The table lists the band gaps of 17 crystals that contain sulfur, calculated with MS2 in GPAW. Geometries come from a prior relaxation with rev-vdW-DF2. Mean atomic masses are taken from the chemical formulas, not from the calculations.

\begin{tabular}{lrrr}
\hline
crystal & structure & mean atomic mass (u) & band gap (eV) \\
\hline
WS2 & P6\_3/mmc & 82.7 & 1.09 \\
Ge2SeS & P2\_1/m & 64.1 & 1.06 \\
WMoS4 & P-6m2 & 68.0 & 0.96 \\
ZnSnSeS & R3m & 73.8 & 0.94 \\
Sn2SeS3 & P3m1 & 68.8 & 0.93 \\
ScGe2SbS5 & P3m1 & 52.5 & 0.81 \\
Ge4TeSe2S & Pm & 76.0 & 0.61 \\
TiSn2S6 & C2/m & 53.1 & 0.51 \\
GeS & R3m & 52.3 & 0.47 \\
Ge4TeSeS2 & Pm & 70.2 & 0.46 \\
PbS & rock salt & 119.6 & 0.45 \\
ZrMo2SnS8 & P2 & 54.9 & 0.00 \\
HfReSe2S2 & P-6m2 & 97.8 & 0.00 \\
MoSn2S6 & R-3 & 58.4 & 0.00 \\
ReWSe2S2 & P-6m2 & 98.7 & 0.00 \\
NbMoSe2S2 & P-6m2 & 68.5 & 0.00 \\
ZrReSe2S2 & P-6m2 & 83.2 & 0.00 \\
\hline
\end{tabular}

The data give no clear connection between band gap and mean atomic mass. Of the crystals listed, 3 contain rhenium. Their mean band gap is 0.00 eV, while the others average 0.59 eV.